### Fermi velocity and density of states near the Fermi level of crystals of space group Pmma

FLEUR was used with PBEsol to calculate Fermi velocity and density of states near the Fermi level. The calculations cover 6 crystals of space group Pmma. The table below gives the results. The crystal structures were relaxed beforehand with PBE. Unlike the other values, the mean atomic mass requires no calculation. The formula determines it.

```
crystal	mean Fermi velocity (×10⁵ m/s)	mean atomic mass (u)	DOS within 0.2 eV of the Fermi level (states/eV per atom)
ZnIn	11.830	90.1	0.389
ZnCu	11.635	64.5	0.259
ZnPb	10.602	136.3	0.422
MgZn	9.799	44.8	0.305
IrW	5.403	188.0	0.622
CuRh	2.505	83.2	1.334
```

Sorting by density of states near the Fermi level gives a rough picture of the Fermi velocity. Crystals with a higher density of states near the Fermi level mostly have a lower Fermi velocity. The tendency does not hold for every pair. For ZnIn, the density of states near the Fermi level is higher than for ZnCu (0.389 states/eV per atom and 0.259 states/eV per atom), but the Fermi velocity is higher (11.830 ×10⁵ m/s and 11.635 ×10⁵ m/s). The Fermi velocity ranges from 2.505 ×10⁵ m/s for CuRh to 11.830 ×10⁵ m/s for ZnIn.